The values in this table are outward shift of the neighbours and maximum shift of a host atom for 11 point defects in crystals that contain gold, calculated in UPET at the PET-OMAD-S level.

| crystal | crystal structure | defect | mean outward shift of neighbours (Å) | max. shift of a host atom (Å) |
|---|---|---|---|---|
| Cu3AuSn4 | P2/m | Au vacancy, cell of 31 atoms | -0.132 | 0.167 |
| K2AuBr4 | P4/mmm | K vacancy, cell of 27 atoms | 0.051 | 0.140 |
| LaAl3Au | I4mm | Al-on-Au antisite, cell of 25 atoms | 0.039 | 0.097 |
| InAuSe2 | R3m | Au-on-In antisite, cell of 28 atoms | -0.059 | 0.195 |
| RbIn6Au4 | P-6m2 | Au-on-In antisite (11-fold site), cell of 33 atoms | -0.041 | 0.112 |
| Zr3HfIn6Au6 | I-42m | In vacancy (next to 6 Au, 1 Hf, 2 In and 3 Zr), cell of 31 atoms | -0.072 | 0.311 |
| MgAu | CsCl type | Au vacancy, cell of 31 atoms | -0.035 | 0.035 |
| Ga2InAu2 | P6_3/mmc | In vacancy, cell of 29 atoms | 0.009 | 0.102 |
| NaAu2 | cubic Laves | Na vacancy, cell of 23 atoms | -0.028 | 0.159 |
| YAgAu4 | F-43m | Ag vacancy, cell of 23 atoms | -0.002 | 0.003 |
| AuPtSn8 | C222 | Pt-on-Sn antisite (site 2 of 2), cell of 30 atoms | -0.119 | 0.840 |

The outward shift of the neighbours is largest for the K vacancy in K2AuBr4, with 0.051 Å, and smallest for the Au vacancy in Cu3AuSn4, with -0.132 Å. On the whole, the outward shift of the neighbours goes down as the maximum shift of a host atom goes up: where the maximum shift of a host atom is larger, the outward shift of the neighbours is usually smaller. The K vacancy in K2AuBr4 goes against this. Its maximum shift of a host atom is larger than that of the Au vacancy in MgAu (0.140 Å against 0.035 Å), yet its outward shift of the neighbours is larger (0.051 Å against -0.035 Å). The Al-on-Au antisite in LaAl3Au and the Ag vacancy in YAgAu4 are another exception: the Al-on-Au antisite in LaAl3Au has the larger maximum shift of a host atom of the two (0.097 Å against 0.003 Å), yet its outward shift of the neighbours is larger, at 0.039 Å compared with -0.002 Å for the Ag vacancy in YAgAu4.